## Table of net spin moment per atom and density of states near the Fermi level for films that contain cobalt

For each of 9 films that contain cobalt, the net spin moment per atom and density of states near the Fermi level were calculated with PBEsol using Quantum ESPRESSO and are given in the table below.

```
crystal	crystal structure	film	net moment per atom (μB)	DOS within 0.2 eV of the Fermi level (states/eV per atom)
SrCo2P2(101)	I4/mmm	7.1 Å	0.00	0.51
FeCoNi2B2(110)	Fmm2	3.6 Å	0.68	0.81
CoNiPt(100)	P4/nmm	6.6 Å	1.00	1.36
LaCoCuGe2(100)	I-4m2	6.2 Å	0.00	0.69
Co2PtIr(100)	I-4m2	7.3 Å	1.09	1.50
FeCoP(001)	Pnma	12.9 Å	0.68	0.68
MnCoAs(100)	Pmm2	12.4 Å	1.01	0.83
TiCo3(111)	–	8 Å, Co at the surface	0.75	1.01
MnCoS2(10-10)	P-3m1	5.7 Å	0.34	0.69
```

Co2PtIr(100) has the highest density of states near the Fermi level in the table, 1.50 states/eV per atom, and SrCo2P2(101) the lowest, 0.51 states/eV per atom. As a rule, the net spin moment per atom is larger for the crystals whose density of states near the Fermi level is higher. One exception is LaCoCuGe2(100) against FeCoP(001): LaCoCuGe2(100) has the higher density of states near the Fermi level (0.69 states/eV per atom against 0.68 states/eV per atom), yet its net spin moment per atom is smaller (0.00 μB against 0.68 μB). LaCoCuGe2(100) and FeCoP(001) have nearly the same density of states near the Fermi level (0.69 states/eV per atom and 0.68 states/eV per atom) but clearly different net spin moments per atom (0.00 μB and 0.68 μB).